Calculated values only: formation energy and volume per atom of 12 crystals that contain tantalum, obtained with UPET at the PET-OMat-S level. Unlike the other columns, the mean atomic mass needs no calculation, only the formula.

```
crystal             formation energy (eV/atom)  volume per atom (Å³)  mean atomic mass (u)
ZrTa2N3 (P-3m1)                        -1.2226                  11.2                 82.52
TaNb2N3 (Amm2)                         -1.1660                  11.1                 68.13
Hf6TaC7 (C2/m)                         -0.9794                  12.3                 95.43
Ta4Nb4P7C (Imm2)                       -0.8088                  15.6                 82.77
Ti2TaNiSi4 (Pm)                        -0.4865                  14.3                 55.96
TaVS5 (I4mm)                           -0.3987                  32.1                 56.03
Ti2TaRuSi4 (Pmmm)                      -0.3916                  14.7                 61.26
Ta2NbP3 (P-62c)                        -0.3536                  18.0                 91.29
Ta3Nb3C5N (C2)                         -0.3411                  12.2                 74.64
TiTaSiGe (Pmmm)                        -0.3231                  16.1                 82.38
TaAl (R-3m)                            -0.0733                  17.4                103.97
TaSi (zinc blende)                      1.0423                  24.0                104.52
```

At 32.1 Å³, the volume per atom of TaVS5 is the largest in the set, while TaNb2N3 sits at the bottom with 11.1 Å³. Broadly, where the volume per atom is larger, the formation energy is higher too. Not every pair fits. Ta4Nb4P7C has 15.6 Å³ for the volume per atom and Ta3Nb3C5N has 12.2 Å³, but the formation energy of Ta4Nb4P7C (-0.8088 eV/atom) is lower than that of Ta3Nb3C5N (-0.3411 eV/atom). Averaged over the 3 crystals that contain nitrogen, the volume per atom is 11.5 Å³, against 18.3 Å³ for the rest.